## Summary of calculated mean nearest-neighbour distance and surface energy in films that contain lanthanum

Below are 14 films that contain lanthanum with their mean nearest-neighbour distance and surface energy, each calculated with PET-MAD-S 1.6 using UPET.

| crystal | crystal structure | film | mean nearest-neighbour distance (Å) | surface energy (J/m²) |
|---|---|---|---|---|
| LaRu2Si2(100) | I4/mmm | 8.4 Å | 2.503 | 2.04 |
| LaAl2BiO6(100) | I-42m | 8.1 Å | 1.959 | 1.43 |
| LaAl3Cu(100) | I4mm | 4.3 Å | 2.580 | 1.34 |
| LaIrSi3(100) | I4mm | 6.4 Å | 2.528 | 1.30 |
| LaPt2Si2(110) | P4/nmm | 6.4 Å | 2.566 | 1.29 |
| LaSi(001) | Pnma | 9.0 Å | 2.780 | 1.25 |
| La3ScIn2(10-10) | P-3m1 | 19.2 Å | 3.217 | 0.96 |
| La2S2O(010) | Pnma | 6.1 Å | 2.497 | 0.94 |
| La2SeNF(110) | C2/m | 15.1 Å | 2.467 | 0.93 |
| LaYSi(100) | I4/mmm | 4.4 Å | 2.913 | 0.88 |
| LaVN2F2(110) | Imma | 8.0 Å | 1.875 | 0.69 |
| LaS(001) | rock salt | 11.6 Å | 2.874 | 0.62 |
| LaCuSO(11-20) | P-6m2 | 6.0 Å | 2.153 | 0.45 |
| LaBi3(111) | Cu3Au type | 5.8 Å | 3.279 | 0.44 |

We see no clear trend linking the surface energy to the mean nearest-neighbour distance in this set. The mean nearest-neighbour distance is largest for LaBi3(111), with 3.279 Å, and smallest for LaVN2F2(110), with 1.875 Å.